Crystals of three elements: net spin moment per atom and Fermi velocity

Calculated values of net spin moment per atom and Fermi velocity are given for 11 crystals of three elements. All calculations were carried out in VASP at the r2SCAN level. The geometries are those obtained from an earlier relaxation with PBE.

| crystal | net moment per atom (μB) | mean Fermi velocity (×10⁵ m/s) |
|---|---|---|
| MnFeCo (I4mm) | 2.5 | 3.6 |
| MnFeNi2 (I-4m2) | 2.0 | 4.8 |
| FeCo2Ni (P4/mmm) | 1.8 | 2.7 |
| FeCoNi2 (Pmm2) | 1.5 | 3.0 |
| FeNi2Rh (P3m1) | 1.3 | 2.8 |
| Co2NiPt (Cmmm) | 1.2 | 4.0 |
| Co2IN (P3m1) | 1.2 | 1.7 |
| NbCrC2 (R-3m) | 0.5 | 4.7 |
| NaTiS2 (R-3m) | 0.2 | 2.5 |
| NiCu2Pt (Cmmm) | 0.2 | 3.7 |
| NiCu2Pt (Pmm2) | 0.2 | 3.4 |

A mean net spin moment per atom of 1.8 μB is obtained for the 5 crystals that contain iron, compared with 0.6 μB for the others. Within this set of crystals, the net spin moment per atom cannot be inferred from the Fermi velocity, since no clear connection between the two is present.